For 12 crystals that contain carbon, the elastic constant C12, density and Debye temperature given here were calculated with PET-OMAD-S, using UPET 0.3.1.

```
crystal            C12 (GPa)  density (g/cm³)  elastic Debye temperature (K)
Ti2NbCN2 (I4mm)          217             6.36                          781.2
TiAlC2 (R-3m)            176             4.20                          780.5
LiAlC (P6_3/mmc)         147             2.15                          678.0
HfTa3C4 (I4/mmm)         120            14.25                          495.2
Ta2NbCN2 (P-6m2)         168            12.61                          554.9
Ta2VC3 (P-3m1)           174            12.15                          574.7
Ta2Nb4C3 (P-3m1)         107            10.33                          380.7
Ti2MoCN2 (I4/mmm)        238             6.65                          750.3
NbVC2 (R3m)              176             5.58                          463.6
SiGePbC (R3m)             47             6.75                          297.9
ZrGeC2 (P3m1)             91             5.52                          411.2
Zr2NbCN2 (P3m1)          138             7.53                          642.9
```

The highest Debye temperature in the table belongs to Ti2NbCN2 (781.2 K), the lowest to SiGePbC (297.9 K). In general, a higher elastic constant C12 goes together with a higher Debye temperature in this set, although the relation is not strict.

An exception is NbVC2 compared with Zr2NbCN2: its elastic constant C12 is higher, 176 GPa against 138 GPa, yet its Debye temperature, 463.6 K, is lower than the 642.9 K of Zr2NbCN2. The elastic constant C12 hardly distinguishes TiAlC2 (176 GPa) from Ta2VC3 (174 GPa), whereas the Debye temperature does, being 780.5 K for the former and 574.7 K for the latter. A mean Debye temperature of 770.7 K is found for the 3 entries that contain titanium, compared with 499.9 K for the rest of the table.